## The net spin moments per atom of crystals that contain tellurium

Calculations with PW91, carried out in GPAW 26.7.0, provide the net spin moments per atom of the 8 crystals that contain tellurium listed in the table below. Structural relaxation had been carried out beforehand with PBEsol, and the resulting structures were used without further change. Unlike the other columns, the mean atomic mass is not calculated but is determined by the formula alone.

```
crystal            mean atomic mass (u)  net moment per atom (μB)
MnTe (NiAs type)                     91                      0.00
MnCdTe2 (Cm)                        106                      0.00
LiVTe2 (R-3m)                        78                      0.51
CrCuTeSe (P3m1)                      81                      0.76
V2TeSe (C2/m)                        77                      0.84
CrFeTeSe (P3m1)                      79                      1.00
CrCoTeSe (P3m1)                      79                      1.23
Mn2HgTe2Se (P3m1)                   107                      1.65
```

With values of 78 u and 79 u, LiVTe2 and CrCoTeSe are nearly alike in mean atomic mass, whereas their net spin moment per atom of 0.51 μB and 1.23 μB sets them clearly apart. For the crystals considered here, the mean atomic mass and the net spin moment per atom vary largely independently of each other. The 5 crystals that contain selenium have a mean net spin moment per atom of 1.10 μB, against 0.17 μB for the remaining crystals.